For 10 films with (001) faces that contain palladium, we calculated mean nearest-neighbour distance, surface energy and density of states near the Fermi level with PBE in Quantum ESPRESSO. The results are in the table.

| crystal | crystal structure | film | mean nearest-neighbour distance (Å) | surface energy (J/m²) | DOS within 0.2 eV of the Fermi level (states/eV per atom) |
|---|---|---|---|---|---|
| Pd2Pt(001) | I4/mmm | 5.9 Å | 2.771 | 1.583 | 2.27 |
| Pd(001) | fcc | 5.9 Å | 2.770 | 1.548 | 2.36 |
| TiPd(001) | Pmma | 9.8 Å | 2.712 | 1.712 | 1.21 |
| PdGe(001) | Pnma | 9.5 Å | 2.521 | 1.194 | 0.51 |
| PdSi(001) | P2_13 | 9.8 Å | 2.493 | 0.600 | 0.38 |
| Ni3Pd2(001) | Immm | 6.8 Å | 2.490 | 1.546 | 1.75 |
| PdSe2(001) | Pa-3 | 12.5 Å | 2.478 | 0.215 | 0.45 |
| NbPdSi(001) | Pnma | 3.7 Å | 2.476 | 2.054 | 0.74 |
| Pd2SiGe(001) | P2_1/m | 12.6 Å | 2.465 | 1.122 | 0.42 |
| NiPdGe(001) | P4/nmm | 18.9 Å | 2.440 | 1.031 | 0.18 |

- A larger mean nearest-neighbour distance tends to go with a higher density of states near the Fermi level.
- PdSi(001) and NbPdSi(001) break the trend. With 2.493 Å, the mean nearest-neighbour distance of PdSi(001) is larger than the 2.476 Å of NbPdSi(001). The density of states near the Fermi level of PdSi(001) is lower, though: 0.38 states/eV per atom against 0.74 states/eV per atom.
- The same holds for PdGe(001) and Ni3Pd2(001). PdGe(001) has a larger mean nearest-neighbour distance than Ni3Pd2(001) (2.521 Å and 2.490 Å). Its density of states near the Fermi level, however, is lower (0.51 states/eV per atom and 1.75 states/eV per atom).
- Of all crystals here, Pd2Pt(001) has the largest mean nearest-neighbour distance (2.771 Å) and NiPdGe(001) the smallest mean nearest-neighbour distance (2.440 Å).
- With 2.490 Å and 2.478 Å, Ni3Pd2(001) and PdSe2(001) are nearly equal in mean nearest-neighbour distance. Their density of states near the Fermi level is not: 1.75 states/eV per atom versus 0.45 states/eV per atom.